The following table gives effective hole mass and minimum direct gap for 8 crystals that contain gallium, as calculated by VASP at the PBE level. Structure relaxation was carried out with PBEsol prior to the calculations reported here.

```
crystal            hole mass (mₑ)  minimum direct gap (eV)
Sc3GaN4 (C2/m)               0.46                    1.306
ScGa5N6 (R3)                 0.55                    2.252
AlGa5N6 (R3)                 0.48                    2.300
Al3Ga3WO12 (R3)              2.22                    3.173
Sc2GaN3 (I4/mmm)             0.35                    0.453
Lu2GaInO6 (P-6m2)            1.18                    2.615
Sc2GaIn2N5 (Cm)              0.48                    1.957
YSc2GaN4 (I-4m2)             0.30                    0.609
```

Crystals with a larger minimum direct gap tend to have a larger effective hole mass. AlGa5N6 departs from the tendency relative to ScGa5N6: minimum direct gap 2.300 eV against 2.252 eV, effective hole mass 0.48 mₑ against 0.55 mₑ. Its effective hole mass is thus smaller although its minimum direct gap is larger. Crystals that contain scandium (5 entries) have a mean minimum direct gap of 1.315 eV, the others one of 2.696 eV.